## Record of band gap, effective electron mass, formation energy and mean nearest-neighbour distance for crystals that contain tin

For 10 crystals that contain tin, the band gap, effective electron mass, formation energy and mean nearest-neighbour distance were calculated with HSE06 using the unnamed code. The results are tabulated below.

| crystal | band gap (eV) | electron mass (mₑ) | formation energy (eV/atom) | mean nearest-neighbour distance (Å) |
|---|---|---|---|---|
| Li6SiSn2F18 (P3) | 8.210 | 0.920 | −2.9796 | 1.8828 |
| Si3GeSn2N8 (Cc) | 3.497 | 0.387 | −0.4612 | 1.7786 |
| SrSnO3 (Pnma) | 3.597 | 0.336 | −2.2746 | 2.1480 |
| ZnSnSbP (Cc) | 0.883 | 0.062 | −0.1669 | 2.4982 |
| ZrSnPb2O6 (Pmm2) | 3.862 | 0.348 | −1.9570 | 2.0982 |
| Li2SnF6 (P321) | 8.007 | 0.748 | −2.8374 | 1.9609 |
| Zn2Sn2Sb3P (C2) | 0.584 | 0.044 | −0.1368 | 2.5384 |
| Si6GeSn5N16 (P1) | 3.186 | 0.365 | −0.3994 | 1.7894 |
| Si3Sn3N8 (Cc) | 2.910 | 0.351 | −0.3405 | 1.7993 |
| Li6Si2SnF18 (P3) | 8.667 | 1.401 | −3.1301 | 1.8129 |

The table showed a tendency for the formation energy to be lower in crystals whose band gap was larger. ZrSnPb2O6 and SrSnO3 were one exception. Although ZrSnPb2O6 had the larger band gap (3.862 eV, against 3.597 eV for SrSnO3), its formation energy of −1.9570 eV/atom was higher than the −2.2746 eV/atom of SrSnO3. Of the crystals in the table, Li6Si2SnF18 had the largest band gap (8.667 eV) and Zn2Sn2Sb3P the smallest band gap (0.584 eV). These calculations did not show whether all of these crystals can be made. Some of them exist only on paper.